Surface energy, density of states near the Fermi level and band gap of films that contain aluminium

The table holds surface energy, density of states near the Fermi level and band gap for 8 films that contain aluminium. The values come from PBEsol calculations run in Quantum ESPRESSO 7.5.

```
crystal          crystal structure   film  surface energy (J/m²)  DOS within 0.2 eV of the Fermi level (states/eV per atom)  band gap (eV)
Al4Ni(110)                    I4/m  8.6 Å                    0.8                                                        0.4            0.0
MgAl2Si2(11-20)              P-3m1  8.1 Å                    1.0                                                        0.1            0.0
Al4CuPt(11-20)                R-3m  8.2 Å                    1.5                                                        0.4            0.0
Al2Ni(100)                    C2/m  6.3 Å                    1.6                                                        0.4            0.0
Al4Ni3(001)                   C2/m  4.5 Å                    1.6                                                        0.6            0.0
AlNiCu2(11-20)                R-3m  5.2 Å                    1.7                                                        0.8            0.0
MnAl2Co(110)                P4/mmm  5.9 Å                    2.3                                                        0.9            0.0
TiAlMoC(11-20)               P-3m1  4.5 Å                    2.8                                                        0.8            0.0
```

Surface energy ranges from 0.8 J/m² for Al4Ni(110) to 2.8 J/m² for TiAlMoC(11-20). Density of states near the Fermi level and surface energy tend to rise together in this table. Al4Ni(110) and MgAl2Si2(11-20) do not fit. The density of states near the Fermi level is higher for Al4Ni(110) (0.4 states/eV per atom against 0.1 states/eV per atom), while the surface energy of Al4Ni(110) is lower (0.8 J/m² against 1.0 J/m²).